The table lists electron affinity and band gap for 14 single layers. All values were calculated with r2SCAN in GPAW. The crystal structures were relaxed beforehand with PBE+D3(BJ).

```
crystal   electron affinity (eV)  band gap (eV)
Hf2TiSe6                   5.255          0.319
Bi2Se3                     4.934          1.251
GaCuBr4                    4.708          0.555
LiBiBr4                    4.373          2.899
MoSe2                      3.864          1.641
AlGaCl6                    3.860          4.453
CdCl2                      3.786          4.596
InTe                       3.763          1.959
GaTe                       3.729          1.851
GaSe                       3.574          2.565
ZnCdCl4                    3.461          4.769
MgZnCl4                    3.032          5.270
HfO2                       2.865          5.424
CuI                        2.418          2.526
```

The band gap ranges from 0.319 eV for Hf2TiSe6 to 5.424 eV for HfO2. Crystals with a larger electron affinity mostly have a smaller band gap. The tendency does not hold for every pair. For LiBiBr4, the electron affinity is larger than for GaTe (4.373 eV and 3.729 eV), but the band gap is larger (2.899 eV and 1.851 eV). Of the crystals in the table, 4 contain chlorine. Their mean band gap is 4.772 eV. For the rest the mean is 2.099 eV.